### Results for crystals of three elements: band gap, Young's modulus and longitudinal speed of sound

Here are 12 crystals of three elements with their band gap, Young's modulus and longitudinal speed of sound, calculated with PBEsol using VASP. As for the mean atomic mass, that is taken from the formula rather than calculated.

```
crystal  structure  band gap (eV)  Young's modulus (GPa)  mean atomic mass (u)  longitudinal speed of sound (km/s)
Ta3NbN4         C2            0.5                    638                 86.47                                7.26
Ta2MoB6       R-3m            0.0                    481                 58.08                                7.29
AlOs2Mo    Heusler            0.0                    322                125.85                                5.62
Nb2RuC    P6_3/mmc            0.0                    235                 74.72                                6.39
GeSn3O8       Immm            0.9                    234                 46.40                                6.87
Al2CoNi       Cmmm            0.0                    203                 42.90                                6.79
LaYS2       P4/mmm            0.0                    115                 72.98                                5.36
LaScAs2     P4/mmm            0.0                    113                 83.43                                4.92
MgPbS2      P4/mmm            0.0                     94                 73.91                                4.56
Al4BSb5       Imm2            0.4                     84                 72.75                                4.79
LiSbSe2       R-3m            0.5                     66                 71.66                                3.85
KLiTe       P4/nmm            2.5                     32                 57.88                                3.40
```

Looking at Young's modulus, Ta3NbN4 comes out highest at 638 GPa and KLiTe lowest at 32 GPa. Where the longitudinal speed of sound is higher, the Young's modulus tends to be higher too. GeSn3O8 doesn't follow this. Its longitudinal speed of sound is higher than that of AlOs2Mo (6.87 km/s against 5.62 km/s), yet its Young's modulus, 234 GPa, is lower than the 322 GPa of AlOs2Mo.